For this exercise I calculated the minimum direct gap, electron affinity and ionisation energy of 8 films with (100) faces with HSEsol, running VASP, and collected the results in the table below. For the structures themselves I relied on a prior relaxation with PBEsol.

\begin{tabular}{lrrrrr}
\hline
crystal & crystal structure & film & minimum direct gap (eV) & electron affinity (eV) & ionisation energy (eV) \\
\hline
SiGeO4(100) & P-42\_1m & 8.6 Å & 4.88 & 4.97 & 9.845 \\
In4AsPN2(100) & – & 8 Å, As at the surface & 1.62 & 4.18 & 5.776 \\
HfTiO4(100) & C2 & 4.9 Å & 5.56 & 3.67 & 9.188 \\
Pb2SeS(100) & Pmn2\_1 & 8.6 Å & 1.65 & 3.40 & 4.944 \\
TiO2(100) & P4\_2/mnm & 13.8 Å & 3.70 & 5.00 & 8.694 \\
Mg2Si2SeO5(100) & – & 12 Å, Se at the surface & 1.80 & 2.84 & 4.645 \\
BaZnSO(100) & Cmcm & 7.8 Å & 3.19 & 2.13 & 5.323 \\
Ag2Se(100) & P2\_12\_12\_1 & 9.0 Å & 1.82 & 4.19 & 5.853 \\
\hline
\end{tabular}

No crystal in the table has a minimum direct gap above that of HfTiO4(100) (5.56 eV) or below that of In4AsPN2(100) (1.62 eV). As a rule, where the ionisation energy is higher, the minimum direct gap is larger too. Not every pair fits. The minimum direct gap of In4AsPN2(100) is smaller than that of Mg2Si2SeO5(100) (1.62 eV against 1.80 eV), although the ionisation energy of In4AsPN2(100) is higher (5.776 eV against 4.645 eV). The 5 crystals that contain oxygen have a mean minimum direct gap of 3.83 eV. For the others the mean is 1.70 eV.